Calculated mean nearest-neighbour distance and maximum zone-centre phonon frequency without LO shift of crystals that contain oxygen

Here 6 crystals that contain oxygen are set side by side by their mean nearest-neighbour distance and maximum zone-centre phonon frequency without LO shift. Every value was computed with vdW-DF2 using SIESTA.

| crystal | structure | mean nearest-neighbour distance (Å) | max. phonon at Γ, no LO shift (cm⁻¹) |
|---|---|---|---|
| SiO2 | P6_222 | 1.643 | 1124.51 |
| ScAlO3 | R3m | 1.959 | 632.03 |
| Ti2GeO6 | C2 | 1.819 | 887.31 |
| ZnSnO2 | P4mm | 2.135 | 471.63 |
| AlInO3 | R3m | 1.993 | 602.47 |
| BaSrHfNbO6 | Pmmm | 2.266 | 702.90 |

As a rule, crystals with a higher maximum zone-centre phonon frequency without LO shift here have a smaller mean nearest-neighbour distance, though the pattern is not without exceptions. The comparison between BaSrHfNbO6 and AlInO3 breaks the pattern. The maximum zone-centre phonon frequency without LO shift is 702.90 cm⁻¹ for BaSrHfNbO6 and 602.47 cm⁻¹ for AlInO3, but the mean nearest-neighbour distance of BaSrHfNbO6, 2.266 Å, is larger than the 1.993 Å found for AlInO3. Of all the crystals listed, SiO2 has the highest maximum zone-centre phonon frequency without LO shift, namely 1124.51 cm⁻¹, and ZnSnO2 the lowest, namely 471.63 cm⁻¹.